## Notes on crystals of three elements: formation energy and Young's modulus

The table below covers 8 crystals of three elements. Its columns give the formation energy and Young's modulus. None of these values was measured. They come from SevenNet-0+D3(BJ) calculations in SevenNet.

```
crystal          structure  formation energy (eV/atom)  Young's modulus (GPa)
YAlO3     cubic perovskite                       −3.35                  290.6
HfNbO4                C2/m                       −2.94                  111.3
BSbO4                  I-4                       −1.68                   52.2
HfPdGe        half-Heusler                       −0.72                   52.4
Mo2TeSe3             P-3m1                       −0.62                   50.1
CuInS2                Ama2                       −0.52                   43.1
In6Se5S                 Cm                       −0.52                   28.3
CdHg4S5              I-4m2                       −0.30                   23.3
```

The Young's modulus spans a range from 23.3 GPa for CdHg4S5 to 290.6 GPa for YAlO3. Crystals with a higher Young's modulus tend to have a lower formation energy. Take HfPdGe and BSbO4. The Young's modulus of HfPdGe is higher, 52.4 GPa against 52.2 GPa. But its formation energy is higher, −0.72 eV/atom against −1.68 eV/atom. The 3 crystals that contain oxygen have a mean Young's modulus of 151.4 GPa. For the others the mean is 39.4 GPa.